The following table holds net spin moment per atom and density of states near the Fermi level of 10 crystals that contain selenium, as computed with optB86b-vdW in VASP. The structures come from an earlier relaxation with PBE+D3(BJ), a different method from the one used here.

| crystal | net moment per atom (μB) | DOS within 0.2 eV of the Fermi level (states/eV per atom) |
|---|---|---|
| VWSe3S (P3m1) | 0.142 | 0.27 |
| VWSe4 (P-6m2) | 0.141 | 0.29 |
| VWTe2Se2 (P3m1) | 0.136 | 0.30 |
| VSn2Se2S4 (P3m1) | 0.114 | 0.31 |
| VAlSe4 (P2/m) | 0.039 | 0.45 |
| VSnSeS3 (P3m1) | 0.178 | 0.46 |
| V2Se3S (P3m1) | 0.270 | 0.47 |
| HfVSe4 (C2/m) | 0.186 | 0.51 |
| VSbSe4 (P2/m) | 0.083 | 0.57 |
| NbReSe2S2 (P3m1) | 0.025 | 0.76 |

Among these crystals, V2Se3S shows the largest net spin moment per atom (0.270 μB), while NbReSe2S2 shows the smallest (0.025 μB). The density of states near the Fermi level does not follow the net spin moment per atom in any clear way here.